Here are 10 films with (11-20) faces with their mean nearest-neighbour distance, work function, maximum atomic spin moment and density of states near the Fermi level. The values come from PBEsol calculations run in VASP 6.6.1.

| crystal | crystal structure | film | mean nearest-neighbour distance (Å) | work function (eV) | max. spin moment of an atom (μB) | DOS within 0.2 eV of the Fermi level (states/eV per atom) |
|---|---|---|---|---|---|---|
| Cr2SbTe(11-20) | P-6m2 | 6.0 Å | 2.65 | 4.4 | 3.313 | 0.564 |
| GdZnSi(11-20) | P-6m2 | 6.1 Å | 2.58 | 4.0 | 6.867 | 0.678 |
| CoW(11-20) | WC type | 6.7 Å | 2.47 | 4.3 | 0.687 | 1.468 |
| CoAg(11-20) | R-3m | 8.0 Å | 2.47 | 4.3 | 1.809 | 1.151 |
| AlCo3Ag2(11-20) | – | 8 Å, Al at the surface | 2.40 | 4.3 | 1.771 | 0.806 |
| CoPd(11-20) | WC type | 5.3 Å | 2.40 | 4.7 | 1.998 | 1.388 |
| FeCo3Pd2(11-20) | – | 8 Å, Fe at the surface | 2.39 | 4.2 | 3.009 | 1.091 |
| FeCoPt(11-20) | P3m1 | 5.3 Å | 2.38 | 4.7 | 2.963 | 1.063 |
| Co2Cu(11-20) | CdI2 type | 6.2 Å | 2.35 | 4.5 | 1.816 | 0.960 |
| Ce2SO2(11-20) | P-3m1 | 3.9 Å | 2.28 | 2.2 | 0.885 | 2.731 |

- As a rule, a higher density of states near the Fermi level goes along with a smaller maximum atomic spin moment in this table, though it doesn't hold for every pair.
- One exception is CoPd(11-20) compared with AlCo3Ag2(11-20): the density of states near the Fermi level of CoPd(11-20) is higher (1.388 states/eV per atom against 0.806 states/eV per atom), but its maximum atomic spin moment is larger, at 1.998 μB against 1.771 μB.
- Of all the crystals listed, GdZnSi(11-20) has the largest maximum atomic spin moment and CoW(11-20) the smallest maximum atomic spin moment: 6.867 μB and 0.687 μB, respectively.
- Taking the 7 crystals that contain cobalt as one group, their mean maximum atomic spin moment is 2.008 μB, while the other crystals average 3.688 μB.